The table below collects the maximum atomic spin moment and maximum gap near the Fermi level of 8 point defects in crystals that contain oxygen, all of which were calculated with rev-vdW-DF2 in VASP. The calculations start from crystal structures that had already been relaxed with r2SCAN.

```
crystal    crystal structure                        defect  max. spin moment of an atom (μB)  max. gap near the Fermi level (eV)
BiFeO3                   R3c    Be-doped, cell of 40 atoms                              3.60                                0.43
Ba2ZrPbO6               I4/m                       16.7% N                              0.55                                1.04
LiTaO3                   R3c    Pd-doped, cell of 40 atoms                              0.73                                1.18
Na2O            antifluorite  Na vacancy, cell of 47 atoms                              0.11                                2.10
CaGe2O5                 Pbam    Ga-doped, cell of 32 atoms                              0.19                                3.00
MgO2                    Pa-3    Na-doped, cell of 48 atoms                              0.06                                3.82
ThSiO4              I4_1/amd  Th vacancy, cell of 35 atoms                              0.30                                4.79
SiO2                   I-42d    Ga-doped, cell of 48 atoms                              0.12                                5.41
```

Within this set, Ga-doped SiO2 has the largest maximum gap near the Fermi level, at 5.41 eV, whereas Be-doped BiFeO3 has the smallest maximum gap near the Fermi level, at 0.43 eV. As a rough tendency, rather than a strict rule, the maximum atomic spin moment is smaller for those crystals whose maximum gap near the Fermi level is larger. The Th vacancy in ThSiO4 runs against this tendency: its maximum gap near the Fermi level of 4.79 eV is larger than that of the Na vacancy in Na2O (2.10 eV), yet its maximum atomic spin moment, 0.30 μB, is larger than the 0.11 μB found for the Na vacancy in Na2O.